Computed defect formation energy, density of states near the Fermi level, maximum shift of a host atom and outward shift of the neighbours across point defects in crystals that contain tin

What follows is a table of defect formation energy, density of states near the Fermi level, maximum shift of a host atom and outward shift of the neighbours for 17 point defects in crystals that contain tin, computed with r2SCAN in the unnamed code.

| crystal | crystal structure | defect | defect formation energy (eV) | DOS within 0.4 eV of the Fermi level (states/eV per atom) | max. shift of a host atom (Å) | mean outward shift of neighbours (Å) |
|---|---|---|---|---|---|---|
| Si2GeSn | P3m1 | Si-on-Ge antisite, cell of 36 atoms | 0.050 | 0.047 | 0.04 | 0.0 |
| Si5GeSnPb | Cm | Sn-on-Si antisite (site 3 of 3), cell of 32 atoms | 0.053 | 0.061 | 0.18 | 0.2 |
| Si2Ge3Sn | P3m1 | Sn-on-Ge antisite (next to 1 Si and 3 Sn), cell of 24 atoms | 0.747 | 0.084 | 0.17 | 0.1 |
| Si2GeSnC2 | P3m1 | Si-on-Sn antisite (site 2 of 2), cell of 36 atoms | -1.462 | 0.101 | 0.24 | -0.2 |
| Si3Sn | R-3m | Si vacancy (next to 4 Si), cell of 31 atoms | 3.494 | 0.150 | 0.31 | 0.0 |
| Si4Sn3 | R3m | Si vacancy (site 8 of 8), cell of 41 atoms | -0.458 | 0.168 | 2.08 | -0.5 |
| Si3Ge6Sn | R3m | Ge vacancy (site 4 of 6), cell of 29 atoms | 3.077 | 0.187 | 0.31 | -0.3 |
| GeSn | Pmma | Sn vacancy, cell of 31 atoms | 1.946 | 0.213 | 0.58 | -0.4 |
| Cu2AgSn | P2_1/m | Ag vacancy, cell of 31 atoms | 0.293 | 0.255 | 0.19 | -0.1 |
| AgSnBi | R-3m | Sn vacancy, cell of 23 atoms | 1.272 | 0.273 | 0.31 | -0.2 |
| Cu2Ag10Sn3Sb | Pm | Ag vacancy (site 6 of 10), cell of 31 atoms | 0.323 | 0.275 | 0.12 | 0.0 |
| Ga2Ag9Sn | P-3m1 | Sn-on-Ga antisite, cell of 36 atoms | 0.112 | 0.294 | 0.06 | 0.1 |
| Re3SnTe4S4 | R3m | Sn-on-Te antisite (next to 2 Re and 1 Sn), cell of 24 atoms | 0.947 | 0.397 | 0.22 | 0.0 |
| CuPd2Sn | Pmmm | Cu vacancy (next to 8 Pd and 4 Sn), cell of 31 atoms | 0.326 | 0.431 | 0.13 | 0.0 |
| Cu6SnO8 | Fm-3m | O vacancy, cell of 29 atoms | 2.230 | 0.435 | 0.30 | -0.1 |
| InNi3Sn2 | P6/mmm | In vacancy, cell of 35 atoms | 2.425 | 0.465 | 0.04 | 0.0 |
| Ni3Cu2AgSn2 | Cmmm | Sn vacancy (site 1 of 2), cell of 31 atoms | 1.889 | 0.510 | 0.39 | -0.1 |

There is a tendency for maximum shift of a host atom and outward shift of the neighbours to move in opposite directions: where the maximum shift of a host atom is larger, the outward shift of the neighbours is usually smaller. Compare the Sn-on-Si antisite in Si5GeSnPb with the Si-on-Ge antisite in Si2GeSn: the Sn-on-Si antisite in Si5GeSnPb has the larger maximum shift of a host atom, 0.18 Å against 0.04 Å, while its outward shift of the neighbours of 0.2 Å is larger than the 0.0 Å of the Si-on-Ge antisite in Si2GeSn.